In the following table I have gathered the density of states near the Fermi level and work function of 8 films with (100) faces that contain nickel, which were obtained from LDA calculations carried out in SIESTA. The crystal structures used here had already been relaxed with r2SCAN before these calculations were carried out.

| crystal | crystal structure | film | DOS within 0.2 eV of the Fermi level (states/eV per atom) | work function (eV) |
|---|---|---|---|---|
| HfNiGe2(100) | Pmn2_1 | 5.8 Å | 0.49 | 4.28 |
| GaNiIrBi(100) | Pmn2_1 | 7.8 Å | 0.54 | 4.44 |
| Al2NiPt(100) | I4/mmm | 10.4 Å | 0.39 | 4.84 |
| NiCu5(100) | C2/m | 3.8 Å | 0.50 | 4.62 |
| NiSi(100) | Pmmn | 8.8 Å | 0.40 | 4.80 |
| ZnAl4Ni(100) | I422 | 9.1 Å | 0.41 | 4.09 |
| CoNiSi2(100) | P2_1 | 8.8 Å | 0.66 | 5.10 |
| Ni4Pd(100) | C2/m | 10.8 Å | 1.81 | 4.83 |

Of all the crystals in the table, CoNiSi2(100) has the largest work function at 5.10 eV, while ZnAl4Ni(100) has the smallest work function at 4.09 eV. Knowing the density of states near the Fermi level of a crystal in this table does not give a clear indication of its work function.